Using VASP, the formation energy and net spin moment per atom of 15 crystals that contain yttrium were calculated with PBEsol. The results are tabulated below. The mean atomic mass is derived from the chemical formula rather than from the calculations.

\begin{tabular}{lrrrr}
\hline
crystal & structure & formation energy (eV/atom) & mean atomic mass (u) & net moment per atom (μB) \\
\hline
YRu3Pb2 & P6/mmm & 0.310 & 134.42 & 0.111 \\
Y2MnFePb2 & P-4m2 & -0.124 & 117.17 & 1.009 \\
YCo2Au2As2 & Pm & -0.356 & 107.22 & 0.019 \\
GdY3Ni4Sb4 & P-43m & -0.947 & 95.48 & 0.583 \\
YNi3 & R-3m & -0.408 & 66.25 & 0.024 \\
Gd3YCu2O8 & Amm2 & -2.765 & 58.27 & 1.499 \\
KYIrO4 & I4mm & -1.850 & 54.89 & 0.059 \\
GdYCuO4 & Cmcm & -2.778 & 53.39 & 0.999 \\
CeYNi6B4 & P6/mmm & -0.434 & 52.04 & 0.061 \\
YMn2Al3 & P6/mmm & -0.263 & 46.62 & 0.844 \\
LaYFe2O6 & I-42m & -2.470 & 43.55 & 0.556 \\
LaYMn2O6 & P-3m1 & -2.653 & 43.37 & 0.800 \\
Y2Mn2S3O3 & P-4m2 & -1.755 & 43.19 & 0.708 \\
Y2AlRuO6 & P4/mmm & -2.566 & 40.19 & 0.054 \\
YVO3 & Imma & -3.001 & 37.57 & 0.400 \\
\hline
\end{tabular}

The formation energy and the net spin moment per atom do not appear to be related in any clear way here. The net spin moment per atom is largest for Gd3YCu2O8 and smallest for YCo2Au2As2, with values of 1.499 μB and 0.019 μB respectively. The 3 crystals that contain gadolinium have a mean net spin moment per atom of 1.027 μB, against 0.387 μB for the remaining crystals.